We list 12 titanium vacancies in the table below. Each row shows the outward shift of the neighbours, density of states near the Fermi level and defect formation energy of one crystal. These values were computed with PBEsol in the unnamed code.

```
crystal,crystal structure,defect,mean outward shift of neighbours (Å),DOS within 0.4 eV of the Fermi level (states/eV per atom),defect formation energy (eV)
Ti2PdIrSi4,Pm,"Ti vacancy (site 2 of 2), cell of 31 atoms",-0.10,0.48,1.5
Ti2SiGe,P2_1/m,"Ti vacancy (site 4 of 4), cell of 31 atoms",-0.08,0.49,2.6
Ti8Si7Ge,Pmmm,"Ti vacancy (site 2 of 4), cell of 31 atoms",-0.05,0.63,1.7
TiNbCo4,F-43m,"Ti vacancy, cell of 23 atoms",-0.04,1.42,2.9
Ti4Al5Ag,P4/mmm,"Ti vacancy (site 2 of 2), cell of 39 atoms",-0.04,0.70,1.9
TiBe3,R-3m,"Ti vacancy (16-fold site), cell of 35 atoms",0.00,0.54,2.1
Ti2CN,C2/m,"Ti vacancy (next to 4 C and 2 N), cell of 31 atoms",0.07,0.24,6.6
Ti5Al2C3,R-3m,"Ti vacancy (site 1 of 3), cell of 39 atoms",0.08,0.40,8.0
Ti3NbCN3,R3m,"Ti vacancy (site 3 of 3), cell of 31 atoms",0.08,0.34,4.2
ZrHfTi4N6,C2/m,"Ti vacancy (site 1 of 2), cell of 23 atoms",0.08,0.33,3.8
Zr2Ti3N5,R-3m,"Ti vacancy (site 1 of 2), cell of 39 atoms",0.09,0.35,4.1
HfTi2WO8,Pmm2,"Ti vacancy (site 2 of 2), cell of 23 atoms",0.15,0.00,5.0
```

No crystal in the table has an outward shift of the neighbours above that of the Ti vacancy in HfTi2WO8, which is 0.15 Å. None has an outward shift of the neighbours below that of the Ti vacancy in Ti2PdIrSi4, which is -0.10 Å. Crystals with a larger outward shift of the neighbours mostly have a higher defect formation energy as well.

The Ti vacancy in Zr2Ti3N5 and the Ti vacancy in Ti2CN go against this tendency. The outward shift of the neighbours of the Ti vacancy in Zr2Ti3N5 is larger, at 0.09 Å against 0.07 Å. Yet its defect formation energy is lower, at 4.1 eV against 6.6 eV. 3 crystals in the table contain silicon. Their mean outward shift of the neighbours is -0.08 Å. The mean for the other crystals is 0.05 Å. These defects are uncharged. Their energies refer to atoms exchanged with the pure elements.